Crystals of space group Immm: minimum direct gaps

For 7 crystals of space group Immm, minimum direct gaps were computed. The method was HSE03, and the program was VASP. The table shows the results. The structures used here come from a relaxation with r2SCAN. That step came first. Unlike the other values, the mean atomic mass is fixed by the formula.

| crystal | minimum direct gap (eV) | mean atomic mass (u) |
|---|---|---|
| Sc4AlN5 | 1.645 | 27.7 |
| Ag2PdO2 | 1.992 | 70.8 |
| Sr2PdO3 | 1.999 | 54.9 |
| HfTiSi2O8 | 2.703 | 34.2 |
| ZrHfSi2O8 | 2.988 | 37.8 |
| HfSi2SnO8 | 4.202 | 40.1 |
| HfSi2GeO8 | 4.203 | 36.3 |

The minimum direct gap is largest for HfSi2GeO8 (4.203 eV) and smallest for Sc4AlN5 (1.645 eV). In this table, the minimum direct gap does not follow the mean atomic mass in any clear way. Of the crystals in the table, 4 contain silicon. Mean minimum direct gap of this group: 3.524 eV. Mean minimum direct gap of the others: 1.879 eV.